Computed Debye temperature, lattice parameter c and longitudinal speed of sound for crystals of space group Aem2 that contain germanium

Each row of the table is one of 7 crystals of space group Aem2 that contain germanium, and the columns give the Debye temperature, lattice parameter c and longitudinal speed of sound. These values were obtained by calculation with PET-OMat-S in UPET.

| crystal | elastic Debye temperature (K) | c (Å) | longitudinal speed of sound (km/s) |
|---|---|---|---|
| Ag2HgGeTe3Se | 152.5 | 12.60 | 3.001 |
| CuAgHgGeSe4 | 182.3 | 11.68 | 3.381 |
| Cd2GeSnAs4 | 222.4 | 12.04 | 3.768 |
| MgGePb2N4 | 241.1 | 9.14 | 4.074 |
| Zn2GeSnAs4 | 271.0 | 11.68 | 4.231 |
| Hf3TaSiGe | 352.3 | 9.29 | 4.752 |
| VMoSi2Ge2 | 581.5 | 8.09 | 6.948 |

A crystal with a higher Debye temperature will, more often than not, have a smaller lattice parameter c. Not every pair follows this rule. Cd2GeSnAs4 has a higher Debye temperature than CuAgHgGeSe4 (222.4 K against 182.3 K), yet its lattice parameter c is larger: 12.04 Å against 11.68 Å. The largest lattice parameter c belongs to Ag2HgGeTe3Se (12.60 Å), the smallest to VMoSi2Ge2 (8.09 Å).